Ionisation energy and surface energy for films with (100) faces

I computed ionisation energy and surface energy for 6 films with (100) faces with PW91, using SIESTA. The results are in the table.

```
crystal        crystal structure    film  ionisation energy (eV)  surface energy (J/m²)
CuSbS2(100)                 Pnma   9.2 Å                     4.6                  0.391
MgZnTe2(100)              Pmn2_1   8.9 Å                     5.6                  0.271
Na5I2Cl3(100)               C2/m  18.4 Å                     6.5                  0.264
MnO2(100)                 rutile   4.5 Å                     6.6                  0.983
Al2O3(100)                  C2/m  11.6 Å                     7.1                  0.846
SnO2(100)                 rutile   9.6 Å                     7.8                  1.094
```

The ionisation energy and the surface energy tend to rise together in this table. One exception: Na5I2Cl3(100) has a higher ionisation energy than CuSbS2(100), 6.5 eV against 4.6 eV, but its surface energy is lower, 0.264 J/m² against 0.391 J/m². SnO2(100) has the highest ionisation energy in the table, 7.8 eV. CuSbS2(100) has the lowest, 4.6 eV. For Na5I2Cl3(100) and MnO2(100) the ionisation energy is almost equal (6.5 eV, 6.6 eV). Their surface energies differ clearly, 0.264 J/m² and 0.983 J/m².